# Crystals that contain ruthenium: densities of states near the Fermi level

Please find below the densities of states near the Fermi level of 14 crystals that contain ruthenium, which I calculated with r2SCAN+rVV10 in the unnamed code. The structures were not relaxed in these calculations but had been relaxed with PBE before. I should add that the mean atomic mass comes from the formula, not from the calculations.

```
crystal	structure	mean atomic mass (u)	DOS within 0.2 eV of the Fermi level (states/eV per atom)
Ni3RuN	C2/m	58	0.72
Co3RuSi4	R3	49	0.41
Fe3RuN	C2	57	0.72
NiPtRu2	C2/m	114	1.42
PtRu3Si2Ge2	Amm2	87	0.37
BaSrRu2O6	I-42m	52	0.26
Mn3RuN	C2	56	0.81
SrRu2PbO6	I-42m	59	0.28
Ni3Ru	R-3m	69	1.41
SrCaRu2O6	I-42m	43	0.28
ZrNiRuSi2	I-4m2	61	0.44
NiRu3	Cmc2_1	90	1.04
Ru4SiGe	P-6m2	84	0.87
CuAuPtRu	Pmm2	139	0.83
```

There is a general tendency for the mean atomic mass to be higher where the density of states near the Fermi level is higher. For Mn3RuN and PtRu3Si2Ge2 the tendency is reversed. The density of states near the Fermi level is 0.81 states/eV per atom for Mn3RuN and 0.37 states/eV per atom for PtRu3Si2Ge2, while the mean atomic mass is 56 u and 87 u, so that the mean atomic mass of Mn3RuN is lower despite its higher density of states near the Fermi level. NiPtRu2 and Ni3Ru have nearly the same density of states near the Fermi level (1.42 states/eV per atom and 1.41 states/eV per atom) but clearly different values of mean atomic mass (114 u and 69 u).